**Calculated change in volume per atom, density of states near the Fermi level and maximum atomic spin moment of vanadium-doped crystals**

For this exercise we take 11 vanadium-doped crystals and tabulate their change in volume per atom, density of states near the Fermi level and maximum atomic spin moment. Every value was calculated with PBEsol, using the unnamed code.

```
crystal    crystal structure                     defect  change in volume (%)  DOS within 0.4 eV of the Fermi level (states/eV per atom)  max. spin moment of an atom (μB)
Ba2TiRuO6              Fm-3m  V-doped, cell of 40 atoms                -0.690                                                        0.3                             1.048
ZrHfTiN3                P3m1  V-doped, cell of 24 atoms                -1.902                                                        0.4                             0.967
Au5Sn                    R32  V-doped, cell of 24 atoms                -0.528                                                        0.4                             2.394
ZrHfTi2N4              I-4m2  V-doped, cell of 32 atoms                -0.377                                                        0.4                             0.852
TaAlCo2              Heusler  V-doped, cell of 32 atoms                -1.162                                                        0.6                             0.983
ZrCo2Si2              I4/mmm  V-doped, cell of 25 atoms                -1.472                                                        0.6                             0.869
TiPt3               P6_3/mmc  V-doped, cell of 32 atoms                -0.258                                                        0.6                             1.284
CrIr3             Cu3Au type  V-doped, cell of 32 atoms                 0.194                                                        0.8                             1.673
MnNi3             Cu3Au type  V-doped, cell of 32 atoms                 0.095                                                        1.0                             3.160
Mn2CoNi9              P4/mmm  V-doped, cell of 48 atoms                -0.110                                                        1.1                             3.269
TaCo2            cubic Laves  V-doped, cell of 24 atoms                -1.132                                                        1.4                             0.426
```

The change in volume per atom and the maximum atomic spin moment broadly rise together: the crystals with a larger change in volume per atom are, for the most part, those with a larger maximum atomic spin moment. Compare V-doped ZrHfTi2N4 with V-doped TaAlCo2: V-doped ZrHfTi2N4 has the larger change in volume per atom, -0.377 % as against -1.162 %, and yet its maximum atomic spin moment (0.852 μB) is smaller than that of V-doped TaAlCo2 (0.983 μB). The maximum atomic spin moment is largest for V-doped Mn2CoNi9 (3.269 μB) and smallest for V-doped TaCo2 (0.426 μB).